This section collects minimum direct gaps for 18 crystals that contain silicon. The values are results of GLLB-SC calculations carried out with GPAW. Structural relaxation had been done separately, with PBEsol, prior to the calculations reported here. Unlike the other columns, the mean atomic mass is taken from the formula and not from the calculations.

```json
[
  {"crystal": "Si3GeSn2", "structure": "I-4m2", "mean atomic mass (u)": 65.7, "minimum direct gap (eV)": 0.57},
  {"crystal": "Hf3Si3N8", "structure": "C2", "mean atomic mass (u)": 52.3, "minimum direct gap (eV)": 3.61},
  {"crystal": "SiGe", "structure": "P6_3mc", "mean atomic mass (u)": 50.4, "minimum direct gap (eV)": 1.21},
  {"crystal": "BeSiAs2", "structure": "I-42d", "mean atomic mass (u)": 46.7, "minimum direct gap (eV)": 1.72},
  {"crystal": "Si5Ge3", "structure": "P3m1", "mean atomic mass (u)": 44.8, "minimum direct gap (eV)": 0.99},
  {"crystal": "ZnCdSi2S6", "structure": "R3", "mean atomic mass (u)": 42.6, "minimum direct gap (eV)": 2.91},
  {"crystal": "Si3Ge", "structure": "C2/m", "mean atomic mass (u)": 39.2, "minimum direct gap (eV)": 1.30},
  {"crystal": "Si5Ge", "structure": "P3m1", "mean atomic mass (u)": 35.5, "minimum direct gap (eV)": 1.97},
  {"crystal": "SnSiO4", "structure": "Cmmm", "mean atomic mass (u)": 35.1, "minimum direct gap (eV)": 4.49},
  {"crystal": "Rb2SiF6", "structure": "Fm-3m", "mean atomic mass (u)": 34.8, "minimum direct gap (eV)": 13.50},
  {"crystal": "Y2Si2O7", "structure": "P2_1/c", "mean atomic mass (u)": 31.5, "minimum direct gap (eV)": 8.99},
  {"crystal": "SiGe3O8", "structure": "C2/m", "mean atomic mass (u)": 31.2, "minimum direct gap (eV)": 4.38},
  {"crystal": "Si7SnC8", "structure": "Pm", "mean atomic mass (u)": 25.7, "minimum direct gap (eV)": 2.84},
  {"crystal": "K2SiF6", "structure": "Fm-3m", "mean atomic mass (u)": 24.5, "minimum direct gap (eV)": 13.59},
  {"crystal": "TiSi2C3", "structure": "P3m1", "mean atomic mass (u)": 23.3, "minimum direct gap (eV)": 2.19},
  {"crystal": "SiO2", "structure": "Fd-3m", "mean atomic mass (u)": 20.0, "minimum direct gap (eV)": 10.04},
  {"crystal": "SiO2", "structure": "P6_422", "mean atomic mass (u)": 20.0, "minimum direct gap (eV)": 9.71},
  {"crystal": "Li2Si2O5", "structure": "Ccc2", "mean atomic mass (u)": 16.7, "minimum direct gap (eV)": 9.33}
]
```

The minimum direct gap ranges from 0.57 eV for Si3GeSn2 to 13.59 eV for K2SiF6. When the crystals are compared pairwise, the one with the larger minimum direct gap mostly has the lower mean atomic mass. Against this trend, Hf3Si3N8 has a larger minimum direct gap than Si3Ge (3.61 eV versus 1.30 eV), and still the mean atomic mass of Hf3Si3N8 is higher: 52.3 u against 39.2 u. The comparison of SnSiO4 with TiSi2C3 also runs against the tendency. Although the minimum direct gap of SnSiO4 is larger (4.49 eV against 2.19 eV), its mean atomic mass of 35.1 u is higher than the 23.3 u found for TiSi2C3. If the table is split into the 6 crystals that contain germanium and the remainder, the mean minimum direct gap is 1.74 eV in the first group and 6.91 eV in the second.